Calculated minimum direct gaps for crystals that contain hafnium

Using SIESTA with PBEsol, we computed the minimum direct gaps of 20 crystals that contain hafnium. The table gives the values. All calculations started from structures that had been relaxed with LDA. We did not compute the mean atomic mass. It was obtained from the chemical formula.

| crystal | minimum direct gap (eV) | mean atomic mass (u) |
|---|---|---|
| HfSiO4 (I4_1/amd) | 5.719 | 45.1 |
| HfSi2O6 (C222) | 5.303 | 36.7 |
| Hf2SiGeO8 (I-4) | 4.630 | 48.8 |
| SrLa2HfO6 (P2_1/c) | 4.561 | 64.0 |
| CaLa2HfO6 (P2_1/c) | 4.496 | 59.2 |
| ZrHf3O8 (Pmm2) | 4.457 | 62.9 |
| Zr3HfO8 (Pmm2) | 4.154 | 48.3 |
| BaLa2HfO6 (P2_1/c) | 3.820 | 69.0 |
| SrCaHf2O6 (P4/mmm) | 3.737 | 58.1 |
| HfTiPb2O6 (P4mm) | 2.739 | 73.7 |
| La2HfPbO6 (P2_1/c) | 2.718 | 76.0 |
| SrHfTiPbO6 (I-4) | 2.686 | 61.7 |
| HfPbO3 (cubic perovskite) | 2.378 | 86.7 |
| HfGeSn2O8 (Cmm2) | 1.842 | 51.4 |
| ZrHf2SiO8 (Pmm2) | 1.823 | 50.4 |
| HfSi2GeSn2N8 (Pm) | 1.767 | 46.9 |
| HfTiGeO6 (P3m1) | 1.594 | 43.9 |
| HfSi7C8 (P3m1) | 1.224 | 29.4 |
| ZrHf2GeO8 (Pmm2) | 1.164 | 54.1 |
| HfC (P3m1) | 0.656 | 95.3 |

We found no clear connection between the mean atomic mass and the minimum direct gap of these crystals. The minimum direct gap was largest for HfSiO4 (5.719 eV) and smallest for HfC (0.656 eV). The 17 crystals that contain oxygen had a mean minimum direct gap of 3.401 eV, the others one of 1.216 eV. The minimum direct gap showed no steady trend along CaLa2HfO6 4.496 eV, SrLa2HfO6 4.561 eV, BaLa2HfO6 3.820 eV, a series in which one element was replaced by the next one down its group. The calculations did not establish that every crystal here can be made. Several are so far only on paper.